How crystals that contain indium compare in band gap, formation energy and volume per atom

None of the numbers below were measured. The band gap, formation energy and volume per atom of these 8 crystals that contain indium were calculated with r2SCAN in VASP. Unlike the other properties, the mean atomic mass needs no calculation beyond simple arithmetic, since it comes straight from the formula.

| crystal | mean atomic mass (u) | band gap (eV) | formation energy (eV/atom) | volume per atom (Å³) |
|---|---|---|---|---|
| In3B5As8 (Pm) | 62.4 | 0.000 | 0.18 | 19.17 |
| InCu2 (C2/m) | 80.6 | 0.000 | 0.05 | 15.01 |
| InCuPd (P-6m2) | 94.9 | 0.000 | −0.26 | 15.91 |
| Ga2In2SbAsP2 (Cm) | 78.5 | 0.171 | −0.33 | 25.62 |
| AlIn3As4 (Cc) | 83.9 | 0.612 | −0.44 | 26.94 |
| SrCaInPd2 (Cc) | 91.1 | 0.000 | −0.73 | 24.43 |
| LuInPt (P-62m) | 161.6 | 0.000 | −1.09 | 20.84 |
| Na3YIn2S6 (C2/m) | 48.3 | 2.542 | −1.44 | 21.53 |

No crystal in the table exceeds the volume per atom of AlIn3As4, at 26.94 Å³, and none falls below that of InCu2, at 15.01 Å³. Here band gap and volume per atom go hand in hand. Where the band gap is larger, the volume per atom is usually larger too. Na3YIn2S6 and Ga2In2SbAsP2 go against this trend. Na3YIn2S6 has the larger band gap (2.542 eV against 0.171 eV), yet its volume per atom is smaller, at 21.53 Å³ against 25.62 Å³.